Listed are 8 films with (001) faces that contain tungsten with their surface energy and mean nearest-neighbour distance, as calculated in VASP with PBEsol.

\begin{tabular}{lrrrr}
\hline
crystal & crystal structure & film & surface energy (J/m²) & mean nearest-neighbour distance (Å) \\
\hline
WSi2(001) & I4/mmm & 11.7 Å & 2.824 & 2.56 \\
W(001) & Pm-3n & 5.7 Å & 3.718 & 2.52 \\
NiWO4(001) & P2/c & 9.8 Å & 1.354 & 1.86 \\
W2Mo(001) & I4/mmm & 14.2 Å & 4.360 & 2.67 \\
WP(001) & Pnma & 9.3 Å & 2.458 & 2.44 \\
WPbO4(001) & I4\_1/a & 6.0 Å & 0.321 & 1.93 \\
W2C(001) & Pbcn & 5.2 Å & 3.498 & 2.05 \\
TaW2(001) & Fmmm & 6.8 Å & 3.613 & 2.74 \\
\hline
\end{tabular}

The highest surface energy was found for W2Mo(001), at 4.360 J/m². The lowest surface energy was that of WPbO4(001), at 0.321 J/m². On the whole, a higher surface energy went with a larger mean nearest-neighbour distance in this table. The comparison of W(001) with WSi2(001) ran the other way. With 3.718 J/m² against 2.824 J/m², W(001) had the higher surface energy, yet its mean nearest-neighbour distance of 2.52 Å was smaller than the 2.56 Å of WSi2(001).